# Films that contain antimony: surface energy and mean nearest-neighbour distance

For 13 films that contain antimony, we calculated the surface energy and mean nearest-neighbour distance with PET-OMat-S, using UPET. The results are collected in the table below.

| crystal | crystal structure | film | surface energy (J/m²) | mean nearest-neighbour distance (Å) |
|---|---|---|---|---|
| Na3Sb(10-10) | P6_3/mmc | 13.9 Å | 0.6 | 3.014 |
| CeAuSb2(100) | P4/nmm | 6.6 Å | 0.7 | 2.946 |
| Y2Pt2BiSb(11-20) | R3m | 7.1 Å | 1.0 | 2.799 |
| ZnCdSb4(110) | F222 | 9.2 Å | 0.3 | 2.768 |
| Sb4Te5Se(010) | Cm | 4.2 Å | 0.1 | 2.743 |
| MnSb(10-10) | NiAs type | 14.2 Å | 0.8 | 2.711 |
| PdSbTe(001) | P2_13 | 13.3 Å | 0.4 | 2.695 |
| SrCu2Sb2(100) | P4/nmm | 4.6 Å | 0.5 | 2.692 |
| Al2GaIn2Sb5(100) | Imm2 | 4.5 Å | 0.4 | 2.691 |
| InCu2Sb(11-20) | P-6m2 | 6.3 Å | 0.8 | 2.590 |
| InNi2Sb(010) | Pmn2_1 | 18.3 Å | 1.0 | 2.563 |
| MnNiSb(110) | half-Heusler | 10.3 Å | 1.2 | 2.505 |
| GaBSb2(11-20) | P3m1 | 7.9 Å | 0.4 | 2.377 |

The highest surface energy belongs to MnNiSb(110), at 1.2 J/m². The lowest belongs to Sb4Te5Se(010), at 0.1 J/m². We see no clear connection between the mean nearest-neighbour distance and the surface energy among these crystals.